## Crystals of space group R-3m: computed volume per atom and density

For 8 crystals of space group R-3m we compute the volume per atom and density with PET-OMAD-S in UPET. The table gives the values. The column for the mean atomic mass follows from each formula and needs no calculation.

| crystal | volume per atom (Å³) | density (g/cm³) | mean atomic mass (u) |
|---|---|---|---|
| Sr2InCdHg4 | 25.247 | 9.905 | 151 |
| CdSnAs2 | 22.321 | 7.085 | 95 |
| Mg2TeSe | 22.909 | 4.624 | 64 |
| Hf2TiB6 | 9.335 | 9.284 | 52 |
| AlInP2 | 18.056 | 4.684 | 51 |
| Zr4HfO10 | 10.761 | 7.236 | 47 |
| Ni3O2 | 10.851 | 6.368 | 42 |
| Si5GeN8 | 8.571 | 4.499 | 23 |

The volume per atom and the mean atomic mass tend to move together: where the volume per atom is larger, the mean atomic mass is usually higher too. A comparison of Ni3O2 and Hf2TiB6 runs against this tendency. Ni3O2 has the larger volume per atom of the two (10.851 Å³ against 9.335 Å³), while its mean atomic mass (42 u) is lower than that of Hf2TiB6 (52 u).